## Table of volume per atom and density, crystals of space group R3m that contain germanium

Here are volume per atom and density of 16 crystals of space group R3m that contain germanium. Every number comes from a SevenNet-0 calculation in SevenNet.

\begin{tabular}{lrr}
\hline
crystal & volume per atom (Å³) & density (g/cm³) \\
\hline
NbGe2B & 15.14 & 6.83 \\
GeSn5C4 & 18.39 & 6.45 \\
Zn3GeO4 & 12.84 & 5.38 \\
Ge9Sn & 25.01 & 5.13 \\
SnGeSiC & 18.75 & 5.12 \\
SiGeSn2 & 28.72 & 4.89 \\
Si3Ge3Sn4 & 27.24 & 4.74 \\
ZnGeAsP & 22.06 & 4.59 \\
CuGeP2 & 19.37 & 4.25 \\
Si2GeC & 14.80 & 3.95 \\
Si5Ge4C & 19.45 & 3.78 \\
Si5Ge3 & 21.46 & 3.46 \\
Si5Ge2C & 17.99 & 3.44 \\
Si6GeSn & 22.17 & 3.37 \\
Si3Ge & 21.12 & 3.08 \\
Si7Ge & 20.76 & 2.69 \\
\hline
\end{tabular}

Volume per atom ranges from 12.84 Å³ for Zn3GeO4 to 28.72 Å³ for SiGeSn2. In this set, volume per atom does not follow density in any clear way. Density is the mean atomic mass divided by the volume per atom. With mass in u and volume in Å³, multiply by 1.6605 to get g/cm³. For the 6 entries that contain tin, the average volume per atom comes to 23.38 Å³, and for the remainder to 18.50 Å³.